A table of formation energies for crystals that contain silicon

The table below collects the formation energies for 7 crystals that contain silicon, computed with PBEsol in GPAW. Unlike the other columns, the mean atomic mass follows from the formula alone.

```
crystal       structure  mean atomic mass (u)  formation energy (eV/atom)
Si6GeSn2C7         P3m1                    35                       0.247
NiRuSi4          P4/nmm                    45                      -0.404
Zn2SiGeAs4         Ama2                    66                      -0.111
Nb4Zn3Ga6Si3       Pmm2                    67                      -0.321
Ni5Pt3Si5Ge3         Pm                    77                      -0.539
Si3Ge2Sn2Pb        Fmm2                    84                       0.164
WSiGe              Pmmn                    95                      -0.227
```

As for mean atomic mass and formation energy, I can't see a clear link between them in these numbers.

These are calculations, so they do not show whether every crystal here can be made. A few exist only on paper.